The table lists the formation energy and Debye temperature of 16 crystals that contain oxygen, calculated with SevenNet-0+D3(BJ) in SevenNet 0.13.0.

| crystal | structure | formation energy (eV/atom) | elastic Debye temperature (K) |
|---|---|---|---|
| ZnCd2O3 | Imm2 | -1.1746 | 256 |
| GaInCu2O4 | Pmma | -1.2516 | 349 |
| RbKSn2O3 | R-3m | -1.5432 | 226 |
| Hf4SN4O | Cm | -1.7545 | 185 |
| Y2Cu3BiO6 | C2/m | -1.8953 | 248 |
| Zn2SiSnO6 | R3 | -1.8965 | 403 |
| Zr2N2O | I4/mmm | -2.0162 | 312 |
| SrTeO3 | P2_1/m | -2.0557 | 256 |
| AlGaIn2O6 | R3 | -2.0699 | 504 |
| Li8SiGeO8 | Amm2 | -2.2989 | 650 |
| RbK2Nb3O9 | P3m1 | -2.5117 | 350 |
| Li4Si3GeO10 | P1 | -2.5154 | 569 |
| ZrHfGe2O8 | I-4 | -2.6792 | 520 |
| YTaO4 | P2_1 | -3.2670 | 456 |
| Sc3AlO6 | R3 | -3.4976 | 700 |
| LaYZr2O7 | Imma | -3.5303 | 513 |

In general, the Debye temperature is lower where the formation energy is higher. An exception is Li8SiGeO8: its formation energy is higher than that of YTaO4 (-2.2989 eV/atom against -3.2670 eV/atom), yet its Debye temperature is higher (650 K against 456 K). ZnCd2O3 and Hf4SN4O also depart from the trend. ZnCd2O3 has the higher formation energy (-1.1746 eV/atom against -1.7545 eV/atom) but the higher Debye temperature (256 K against 185 K). Averaged over the 3 crystals that contain yttrium, the formation energy is -2.8975 eV/atom, while the other crystals give a mean of -2.0973 eV/atom.